Band gap and lattice parameter c across crystals of space group R-3m that contain oxygen, as calculated

The band gap and lattice parameter c shown for these 6 crystals of space group R-3m that contain oxygen are calculated values, obtained with optB86b-vdW in VASP.

\begin{tabular}{lrr}
\hline
crystal & band gap (eV) & c (Å) \\
\hline
ZrNbO4 & 0.0 & 17.353 \\
CoPtO2 & 0.0 & 17.853 \\
ZrGeO4 & 1.6 & 17.868 \\
InAgO2 & 0.3 & 18.999 \\
ZrSiO4 & 1.5 & 15.534 \\
ZrHfO4 & 3.5 & 17.565 \\
\hline
\end{tabular}

Set against each other, the band gaps and lattice parameters c of these crystals scatter without a clear pattern.